For 8 crystals of four elements, the density and mean nearest-neighbour distance were calculated with Stillinger-Weber using LAMMPS 22 Jul 2025. The results are collected in the following table. Mean atomic masses are also listed. They follow from the formula of each crystal rather than from the calculations.

\begin{tabular}{lrrrr}
\hline
crystal & structure & density (g/cm³) & mean nearest-neighbour distance (Å) & mean atomic mass (u) \\
\hline
Cd2Hg2Te3Se & Pm & 7.0 & 2.7180 & 136 \\
CdHgTeSe & Pmm2 & 7.0 & 2.6804 & 130 \\
CdHgTeSe & P3m1 & 7.0 & 2.6732 & 130 \\
Zn2HgTe2Se & P3m1 & 6.6 & 2.5789 & 111 \\
Zn2Hg2TeSe3 & Pm & 7.0 & 2.5231 & 112 \\
ZnCd3TeS3 & R3m & 5.1 & 2.4893 & 78 \\
Zn2CdSeS2 & Imm2 & 4.8 & 2.4085 & 64 \\
Zn5CdSe2S4 & Cm & 4.6 & 2.3896 & 60 \\
\hline
\end{tabular}

Crystals with a larger mean nearest-neighbour distance tend to have a higher mean atomic mass as well, although the relation is not strict. A counterexample is provided by Zn2HgTe2Se and Zn2Hg2TeSe3. The former has the larger mean nearest-neighbour distance, 2.5789 Å as opposed to 2.5231 Å, but the lower mean atomic mass, 111 u as opposed to 112 u. The largest mean nearest-neighbour distance in the table belongs to Cd2Hg2Te3Se (2.7180 Å), whereas the smallest mean nearest-neighbour distance is found for Zn5CdSe2S4 (2.3896 Å).